Minimum direct gaps of crystals that contain aluminium

I calculated the minimum direct gaps of 17 crystals that contain aluminium with r2SCAN+D3(BJ) in the unnamed plane-wave code, and the table below lists the results. Before these calculations I relaxed the structures with PBEsol. Unlike the other columns, the mean atomic mass needs no calculation, since the formula fixes it.

```
crystal        structure  minimum direct gap (eV)  mean atomic mass (u)
Sc2AlGaSiO8           Cm                     4.36                 26.36
AlIn4As3P2         I-4m2                     0.93                 77.30
Sc3Al2InN6            Cm                     1.63                 32.31
ScAl2BiO6         P2_1/c                     2.23                 40.39
Al3InAs2P2            C2                     1.93                 50.94
Al3InSb2As2           C2                     1.63                 73.64
Al3InAs2N2            C2                     1.61                 46.70
AlGa2In3As3P3         Cm                     0.69                 69.05
Al4Ga4As5P3           Pm                     1.48                 53.40
ScAl2InO6         P2_1/c                     3.29                 30.97
AlIn2Sb2As          Imm2                     0.51                 95.84
YScAl2O6          P2_1/c                     4.02                 28.38
LaScAl2O6         P2_1/c                     4.19                 33.38
Al4Ga4Sb3As5          Pm                     0.54                 70.42
Sc3AlN4             C2/m                     1.73                 27.23
LuScAl2O6         P2_1/c                     3.85                 36.99
AlGaIn2As3P           Cm                     0.99                 72.76
```

As a rule, a higher mean atomic mass goes with a smaller minimum direct gap in this table. LaScAl2O6 does not fit this: its mean atomic mass is higher than that of Sc3AlN4 (33.38 u against 27.23 u), yet its minimum direct gap is larger (4.19 eV against 1.73 eV). Averaged over the 6 crystals that contain oxygen, the minimum direct gap is 3.66 eV. For the rest it is 1.24 eV. The largest minimum direct gap here belongs to Sc2AlGaSiO8, at 4.36 eV. At the other end is AlIn2Sb2As, with 0.51 eV.